## Computed transverse speed of sound, maximum zone-centre phonon frequency without LO shift and elastic constant C12 across crystals of space group R3m that contain antimony

Using MACE with MACE-MPA-0, the transverse speed of sound, maximum zone-centre phonon frequency without LO shift and elastic constant C12 were calculated for 16 crystals of space group R3m that contain antimony, and the table below gives the values.

\begin{tabular}{lrrr}
\hline
crystal & transverse speed of sound (km/s) & max. phonon at Γ, no LO shift (cm⁻¹) & C12 (GPa) \\
\hline
BiSb7 & 1.47 & 158 & 24.37 \\
Sb7As & 1.51 & 173 & 24.95 \\
GeSb7 & 1.30 & 165 & 27.71 \\
Ga3In2Sb5 & 2.00 & 195 & 29.63 \\
YSc2Al2Sb5 & 2.29 & 206 & 30.38 \\
LaLuBiSb & 1.90 & 131 & 30.76 \\
InCdSbS & 1.79 & 255 & 32.25 \\
AlGa3Sb3As & 2.28 & 326 & 33.30 \\
AlGaBiSb & 1.97 & 268 & 34.10 \\
Al2SbAs & 2.65 & 332 & 39.61 \\
Al6InSb5P2 & 2.45 & 399 & 39.72 \\
Ga4BSb2As3 & 2.42 & 449 & 40.98 \\
ZnSiSb2 & 1.69 & 333 & 41.62 \\
BaTiNi2Sb2 & 2.35 & 237 & 46.48 \\
B7Sb3P4 & 3.59 & 575 & 87.18 \\
TiSbO3 & 2.57 & 439 & 92.94 \\
\hline
\end{tabular}

In most cases, a crystal with a higher maximum zone-centre phonon frequency without LO shift also has a higher transverse speed of sound. An exception to the tendency is found in ZnSiSb2 and YSc2Al2Sb5, where the maximum zone-centre phonon frequency without LO shift is higher for ZnSiSb2 (333 cm⁻¹ versus 206 cm⁻¹) while the transverse speed of sound of ZnSiSb2 is lower (1.69 km/s versus 2.29 km/s). In the comparison of Sb7As with LaLuBiSb, the tendency is broken once more. Here Sb7As has the higher maximum zone-centre phonon frequency without LO shift of the two, at 173 cm⁻¹ against 131 cm⁻¹, whereas its transverse speed of sound of 1.51 km/s is lower than the 1.90 km/s of LaLuBiSb.